### Data set of crystals of space group P3m1 with mean nearest-neighbour distance, maximum zone-centre phonon frequency without LO shift and band gap

In this table, 16 crystals of space group P3m1 appear with their mean nearest-neighbour distance, maximum zone-centre phonon frequency without LO shift and band gap. None of the numbers were measured. All were calculated with PBE+D3(BJ) in the unnamed code.

| crystal | mean nearest-neighbour distance (Å) | max. phonon at Γ, no LO shift (cm⁻¹) | band gap (eV) |
|---|---|---|---|
| SiGeP2 | 2.29 | 522.8 | 0.96 |
| NbWTeS3 | 2.50 | 418.9 | 0.00 |
| Ti2SeS3 | 2.43 | 391.7 | 0.00 |
| Mg2BrCl3 | 2.54 | 378.1 | 4.60 |
| TiSnSeS3 | 2.55 | 364.1 | 0.00 |
| TiSeS | 2.45 | 358.2 | 0.00 |
| PtSnSeS3 | 2.51 | 328.5 | 0.57 |
| ScInSe3 | 2.59 | 327.9 | 1.03 |
| Hf4SeS7 | 2.55 | 327.8 | 0.72 |
| AgSbCl4 | 2.63 | 318.0 | 1.32 |
| Mo2Te3Se | 2.66 | 314.7 | 0.45 |
| ScSbTe3 | 2.83 | 293.8 | 0.69 |
| ScInGeS | 2.59 | 282.9 | 0.00 |
| GaIn3Se3S | 2.59 | 274.9 | 0.40 |
| BiPTe2 | 2.88 | 254.3 | 0.00 |
| GaIn7TeSe7 | 2.66 | 246.4 | 0.15 |

On the whole, mean nearest-neighbour distance and maximum zone-centre phonon frequency without LO shift move in opposite directions: where the mean nearest-neighbour distance is larger, the maximum zone-centre phonon frequency without LO shift tends to be lower. Against this tendency, Mo2Te3Se has a larger mean nearest-neighbour distance than GaIn3Se3S (2.66 Å against 2.59 Å) but a higher maximum zone-centre phonon frequency without LO shift (314.7 cm⁻¹ against 274.9 cm⁻¹). At the top end of the maximum zone-centre phonon frequency without LO shift range stands SiGeP2 with 522.8 cm⁻¹. The bottom end is GaIn7TeSe7 with 246.4 cm⁻¹. Of the entries, 4 contain indium. Their mean maximum zone-centre phonon frequency without LO shift is 283.0 cm⁻¹, while the remaining crystals average 355.9 cm⁻¹.